The table lists the mean nearest-neighbour distance and surface energy of 10 films that contain yttrium, calculated with PET-OMat-S in UPET.

| crystal | crystal structure | film | mean nearest-neighbour distance (Å) | surface energy (J/m²) |
|---|---|---|---|---|
| YNbSN2(11-20) | P-6m2 | 3.6 Å | 2.120 | 0.7 |
| YSc2In2N5(110) | I4mm | 4.7 Å | 2.218 | 0.8 |
| YSc2InN4(100) | I-4m2 | 9.3 Å | 2.231 | 0.9 |
| Y2ScInN4(100) | I4/mmm | 4.8 Å | 2.234 | 0.8 |
| YMnSi(100) | P4/nmm | 5.8 Å | 2.565 | 1.5 |
| LiYAlSi2(100) | Imm2 | 8.1 Å | 2.587 | 0.9 |
| YInP2(11-20) | R-3m | 6.0 Å | 2.733 | 1.0 |
| Y2AlSi2Sn(010) | C2/m | 6.2 Å | 2.754 | 0.9 |
| YAlGe(010) | Cmcm | 15.5 Å | 2.829 | 1.2 |
| LuYMgAl(110) | F-43m | 10.2 Å | 3.100 | 1.0 |

The largest mean nearest-neighbour distance in the table belongs to LuYMgAl(110), the smallest mean nearest-neighbour distance to YNbSN2(11-20). On the whole, a larger mean nearest-neighbour distance goes with a higher surface energy. The tendency does not hold for Y2AlSi2Sn(010) and YMnSi(100). Although Y2AlSi2Sn(010) has a larger mean nearest-neighbour distance (2.754 Å, compared with 2.565 Å), its surface energy is lower: 0.9 J/m² against 1.5 J/m². A nearly equal mean nearest-neighbour distance, 2.565 Å for YMnSi(100) and 2.587 Å for LiYAlSi2(100), does not mean a similar surface energy. The values are 1.5 J/m² and 0.9 J/m².